We calculated the maximum atomic spin moment and maximum gap near the Fermi level of 15 point defects in crystals that contain yttrium. The calculations used PBE and were run in VASP.

```
crystal     crystal structure                                            defect  max. spin moment of an atom (μB)  max. gap near the Fermi level (eV)
YSc2InN4                 Pmm2                  N interstitial, cell of 33 atoms                              0.20                                0.46
Y2P3H6F3                 P321                  P interstitial, cell of 43 atoms                              0.22                                1.93
Y3BePS4                 P-43m                         C-doped, cell of 36 atoms                              0.25                                1.27
YScAl4N6                   Cm                                           8.33% C                              0.32                                1.61
LaYO3                    P3m1  25% Ti, −1.2% biaxial strain in the (0001) plane                              0.37                                2.85
Y2GaInN4                P-42m                      In vacancy, cell of 31 atoms                              0.37                                0.38
La2Lu2Y2O9               P3m1                         N-doped, cell of 45 atoms                              0.38                                3.36
YTaO4                    P2/c                         N-doped, cell of 24 atoms                              0.42                                2.65
LuYO3                    P3m1                                          11.1% Zr                              0.47                                3.71
Y3TaO7                   Cmcm                                          16.7% Zr                              0.49                                2.72
Y2O3                    P-3m1                                           5.56% N                              0.51                                2.98
YInO3                     R32                         N-doped, cell of 30 atoms                              0.52                                1.24
LaYTa2O8                   P2                                          6.25% Cl                              0.55                                3.19
NaYF4                    R-3m                                             25% O                              0.66                                5.55
Y2Si2O7                  C2/m                      Si vacancy, cell of 32 atoms                              0.79                                3.87
```

In general, a larger maximum gap near the Fermi level goes with a larger maximum atomic spin moment. LaYO3 with 25% Ti and N-doped YInO3 break the tendency. With 2.85 eV, LaYO3 with 25% Ti has a larger maximum gap near the Fermi level than N-doped YInO3, which has 1.24 eV. Yet the maximum atomic spin moment of LaYO3 with 25% Ti, 0.37 μB, is smaller than that of N-doped YInO3, 0.52 μB. Of all crystals in the table, NaYF4 with 25% O has the largest maximum gap near the Fermi level and the In vacancy in Y2GaInN4 the smallest. The 3 crystals that contain indium have a mean maximum gap near the Fermi level of 0.69 eV. The others have a mean of 2.97 eV.